Here we report calculated lattice parameter a and minimum direct gap for 7 crystals of space group P31m that contain oxygen. All values come from r2SCAN calculations run in the unnamed code.

```
crystal,a (Å),minimum direct gap (eV)
Cs3As5O9,8.584,3.752
Rb3As5O9,8.434,3.625
K3As5O9,8.348,3.555
Mg3Zn2CdO6,5.746,1.834
Mg2Zn3CdO6,5.739,1.737
MgZn3Cd2O6,5.816,1.135
MgZn2Cd3O6,5.859,0.768
```

Crystals with a larger minimum direct gap tend to have a larger lattice parameter a as well, though not necessarily without exceptions. One departure concerns Mg3Zn2CdO6 and MgZn2Cd3O6. With 1.834 eV, Mg3Zn2CdO6 has a larger minimum direct gap than MgZn2Cd3O6 with 0.768 eV, but its lattice parameter a is smaller: 5.746 Å compared with 5.859 Å.